# Maximum zone-centre phonon frequency without LO shift and density of states near the Fermi level across crystals that contain zirconium

Calculations with HISS in the unnamed plane-wave code gave the maximum zone-centre phonon frequency without LO shift and density of states near the Fermi level listed here. The table holds 7 crystals that contain zirconium.

```
crystal           max. phonon at Γ, no LO shift (cm⁻¹)  DOS within 0.2 eV of the Fermi level (states/eV per atom)
Zr3C2N (I4/mmm)                                  635.5                                                      0.161
ZrN (rock salt)                                  522.2                                                      0.272
ZrTa2SiC4 (P3m1)                                 752.2                                                      0.428
Zr3Sn (I4/mmm)                                   219.1                                                      0.619
Zr3In (I4/mmm)                                   221.1                                                      0.620
MgZr3 (I4/mmm)                                   265.1                                                      0.637
Zr3Ag (I4/mmm)                                   192.9                                                      0.985
```

The highest density of states near the Fermi level in the table belongs to Zr3Ag. The lowest belongs to Zr3C2N. Crystals with a higher maximum zone-centre phonon frequency without LO shift mostly have a lower density of states near the Fermi level. Compare MgZr3 with Zr3Sn. MgZr3 has the higher maximum zone-centre phonon frequency without LO shift: 265.1 cm⁻¹ against 219.1 cm⁻¹. Its density of states near the Fermi level is higher, though: 0.637 states/eV per atom against 0.619 states/eV per atom.